**Crystals that contain silver and their Fermi velocity, density of states near the Fermi level and volume per atom**

For 11 crystals that contain silver, the table gives Fermi velocity, density of states near the Fermi level and volume per atom. The values come from LDA calculations run in SIESTA.

| crystal | structure | mean Fermi velocity (×10⁵ m/s) | DOS within 0.2 eV of the Fermi level (states/eV per atom) | volume per atom (Å³) |
|---|---|---|---|---|
| In2Ag | C2/m | 11.328 | 0.362 | 20.9 |
| GaAgSeS | Amm2 | 9.101 | 0.201 | 19.7 |
| HfAg | P4/nmm | 5.127 | 0.495 | 18.1 |
| LiInAg2 | Heusler | 12.977 | 0.261 | 16.6 |
| Li2InAg | F-43m | 10.600 | 0.308 | 16.4 |
| TiAg | P-3m1 | 2.522 | 0.847 | 16.1 |
| AlAg | I4_1/amd | 10.256 | 0.342 | 15.8 |
| AgW2 | CdI2 type | 4.641 | 0.669 | 15.7 |
| LiAlAg2 | Heusler | 12.427 | 0.261 | 14.8 |
| AgRh | P3m1 | 3.454 | 1.039 | 14.7 |
| CuAg | Pmmn | 10.045 | 0.283 | 13.7 |

In this table, volume per atom and Fermi velocity show no clear relation. Volume per atom ranges from 13.7 Å³ for CuAg up to 20.9 Å³ for In2Ag.